Table of formation energy, mean nearest-neighbour distance and minimum direct gap for crystals that contain titanium

For 6 crystals that contain titanium, the table gives formation energy, mean nearest-neighbour distance and minimum direct gap as calculated with optB86b-vdW in VASP 6.6.1. The mean atomic mass follows directly from each formula.

<table>
<tr><th>crystal</th><th>structure</th><th>formation energy (eV/atom)</th><th>mean nearest-neighbour distance (Å)</th><th>mean atomic mass (u)</th><th>minimum direct gap (eV)</th></tr>
<tr><td>TiSnCl6</td><td>Fm-3m</td><td>−1.403</td><td>2.4011</td><td>47.4</td><td>1.5</td></tr>
<tr><td>BaTiO3</td><td>cubic perovskite</td><td>−3.357</td><td>2.1702</td><td>46.6</td><td>1.8</td></tr>
<tr><td>CaTiO3</td><td>cubic perovskite</td><td>−3.350</td><td>2.0907</td><td>27.2</td><td>2.3</td></tr>
<tr><td>Ca2TiSnO6</td><td>Pmm2</td><td>−2.843</td><td>2.0244</td><td>34.3</td><td>3.2</td></tr>
<tr><td>ZrTiO4</td><td>P-4m2</td><td>−3.380</td><td>1.9929</td><td>33.8</td><td>2.4</td></tr>
<tr><td>TiSnF6</td><td>Fm-3m</td><td>−3.062</td><td>1.9494</td><td>35.1</td><td>2.4</td></tr>
</table>

In most cases, the crystals with the larger minimum direct gap have the smaller mean nearest-neighbour distance. One exception is Ca2TiSnO6. Its minimum direct gap is larger than that of TiSnF6, 3.2 eV against 2.4 eV, but its mean nearest-neighbour distance is larger, 2.0244 Å against 1.9494 Å. TiSnCl6 has the largest mean nearest-neighbour distance, 2.4011 Å, and TiSnF6 the smallest, 1.9494 Å.